Shear modulus, band gap, density and bulk modulus computed for crystals that contain gallium

For 8 crystals that contain gallium, shear modulus, band gap, density and bulk modulus were calculated with r2SCAN+D3(BJ)-ATM using the unnamed code. The results are given below.

| crystal | shear modulus (GPa) | band gap (eV) | density (g/cm³) | bulk modulus (GPa) |
|---|---|---|---|---|
| GaS (NiAs type) | 48.5 | 0.00 | 4.750 | 75.33 |
| GaIn3BiAs3 (Amm2) | 23.9 | 0.00 | 6.062 | 52.71 |
| Ga3InTeSe3 (P3m1) | 16.5 | 0.82 | 5.214 | 26.76 |
| AlGaAsP (I2_12_12_1) | 50.5 | 1.79 | 3.940 | 83.73 |
| GaAlAs2 (P-4m2) | 46.5 | 1.50 | 4.534 | 76.40 |
| GaIn3SbAs3 (Amm2) | 28.3 | 0.00 | 5.569 | 56.15 |
| Ga3Sb2P (I-4m2) | 40.3 | 0.51 | 5.260 | 63.99 |
| Ga3InTe2Se2 (P3m1) | 15.8 | 0.60 | 5.307 | 25.51 |

For the subset of 4 crystals that contain indium, the average band gap is 0.35 eV. The complementary subset averages 0.95 eV. Band gap and density tend to move in opposite directions in this table. Ga3InTe2Se2 and GaS deviate from this tendency. Ga3InTe2Se2 has the larger band gap of the two (0.60 eV against 0.00 eV), yet its density is higher than that of GaS (5.307 g/cm³ against 4.750 g/cm³).